# Point defects in crystals that contain aluminium and their gap between filled and empty levels and defect formation energy

The table lists 10 point defects in crystals that contain aluminium. For each one it gives the gap between filled and empty levels and defect formation energy. All values were calculated with LDA in SIESTA.

| crystal | crystal structure | defect | gap between filled and empty levels (eV) | defect formation energy (eV) |
|---|---|---|---|---|
| LiAlO2 | R-3m | O vacancy, cell of 27 atoms | 4.243 | 7.614 |
| Al2O3 | C2/m | O vacancy (site 1 of 3), cell of 29 atoms | 3.336 | 1.532 |
| AlGa2InS6 | R3 | S vacancy (site 2 of 2), cell of 29 atoms | 1.003 | 2.537 |
| AlCl3 | – | Al vacancy, sheet, cell of 31 atoms | 0.367 | 8.790 |
| AlF3 | ReO3 type | Al vacancy, cell of 31 atoms | 0.226 | 18.520 |
| ScAlN2 | P-6m2 | Sc vacancy, cell of 47 atoms | 0.000 | 9.982 |
| AlGa4As5 | Cm | As vacancy (site 5 of 5), cell of 29 atoms | 0.000 | 3.511 |
| TaAlSi2O8 | I-4m2 | Al-on-Si antisite (site 2 of 2), cell of 24 atoms | 0.000 | 2.620 |
| Al6As5P | Cm | As vacancy (site 1 of 5), cell of 23 atoms | 0.000 | 3.857 |
| YSc2AlN4 | R3m | Y vacancy, cell of 31 atoms | 0.000 | 8.288 |

Defect formation energy and gap between filled and empty levels seem unrelated in this set of crystals. Neither follows the other in a clear way. The defect formation energy is highest for the Al vacancy in AlF3 (18.520 eV) and lowest for the O vacancy in Al2O3 (1.532 eV). The defects are neutral. Their energies are for atoms exchanged with the pure elements.